This entry records calculated mean nearest-neighbour distance and formation energy for 15 crystals that contain hydrogen. All values were obtained with PBE as implemented in VASP 6.6.1.

```
crystal	structure	mean nearest-neighbour distance (Å)	formation energy (eV/atom)
Li4H3BrO3	P2_1/m	1.4753	-1.61
HfMoH2O6	R-3	1.5708	-1.82
AlH2F	P4/mmm	1.7348	-1.15
NiH	rock salt	1.8610	-0.04
LiAgH3	R3c	1.9180	0.07
K2FeAgH6	P4/mmm	1.9369	0.03
BaInCuH6	F-43m	1.9459	-0.01
Na4InAgH8	Cmmm	2.0398	0.13
ZrHfH4	C2/m	2.0482	-0.53
Cs2AuPtH6	Fm-3m	2.0769	-0.17
Zr2HO3	Pn-3m	2.2081	-2.50
Na2AsH2I	Pm	2.2082	-0.44
Ba2Hf2H3N3	P-4m2	2.2713	-0.92
CaPbH4	Pmn2_1	2.3054	-0.03
NaSnHBr2	P4/mmm	2.7089	-0.64
```

Of the crystals in the table, Na4InAgH8 has the highest formation energy (0.13 eV/atom) and Zr2HO3 the lowest (-2.50 eV/atom). No clear relation between the formation energy and the mean nearest-neighbour distance is apparent in this table.